# Shear modulus, elastic constant C33 and elastic constant C13 of crystals that contain zirconium

I calculated shear modulus, elastic constant C33 and elastic constant C13 for 11 crystals that contain zirconium with PET-OMAD-S, using UPET 0.3.1. The results are collected in the table below. Unlike the other values, the mean atomic mass follows from the formula alone.

```
crystal	shear modulus (GPa)	C33 (GPa)	C13 (GPa)	mean atomic mass (u)
ZrHf (R-3m)	19.68	148	70	134.86
ZrSn3Te8 (R-3m)	11.34	37	20	122.35
ZrZnSb2 (R3m)	2.51	73	37	100.03
ZrTa4C5 (R-3m)	162.41	442	208	87.51
ZrVWC3 (P3m1)	170.87	458	193	60.34
ZrMoN2 (R-3m)	83.36	405	208	53.80
ZrTi2C3 (I4/mmm)	156.79	523	96	37.17
Zr3Si3N8 (P-6)	29.12	307	61	33.57
Na2ZrMoO6 (R3)	55.69	183	70	32.91
ZrSi5C6 (R3)	118.59	348	92	25.31
ZrBe5 (P6/mmm)	97.88	260	41	22.71
```

As a rule, the elastic constant C33 is higher where the elastic constant C13 is higher, though not in every case. An exception is ZrMoN2: its elastic constant C13 (208 GPa) is higher than that of ZrTi2C3 (96 GPa), yet its elastic constant C33 (405 GPa) is lower than that of ZrTi2C3 (523 GPa). Averaged over the 4 crystals that contain carbon, the elastic constant C13 is 147 GPa, against 72 GPa for the remaining ones.